### Maximum gap near the Fermi level and maximum atomic spin moment of point defects in crystals that contain magnesium

We calculated the maximum gap near the Fermi level and maximum atomic spin moment of 7 point defects in crystals that contain magnesium with r2SCAN+D3(BJ), using VASP, and the results are collected in the following table. These calculations were performed on structures relaxed earlier with PBEsol.

```
crystal	crystal structure	defect	max. gap near the Fermi level (eV)	max. spin moment of an atom (μB)
Mg3H3N	Pm-3m	Mg vacancy, cell of 55 atoms	3.19	0.393
Mg2GeSnO6	R3	Sn vacancy, cell of 39 atoms	2.57	0.573
MgGa2O4	Imma	Mg vacancy, cell of 27 atoms	2.52	0.350
MgZn4O5	Cm	Zn vacancy (site 3 of 4), cell of 29 atoms	1.78	0.269
SrMgSe2	R-3m	25% Br, −1.5% biaxial strain in the (0001) plane	1.69	0.131
MgGeN2	P3m1	Ge-on-Mg antisite, cell of 36 atoms	0.64	0.000
MgZn5O6	P3m1	16.7% N	0.27	0.653
```

The maximum atomic spin moment is largest for MgZn5O6 with 16.7% N (0.653 μB) and smallest for the Ge-on-Mg antisite in MgGeN2 (0.000 μB). In the present data, the maximum atomic spin moment gives no reliable indication of the maximum gap near the Fermi level. Separating the 4 crystals that contain oxygen from the others gives mean values of the maximum atomic spin moment of 0.461 μB and 0.175 μB, respectively.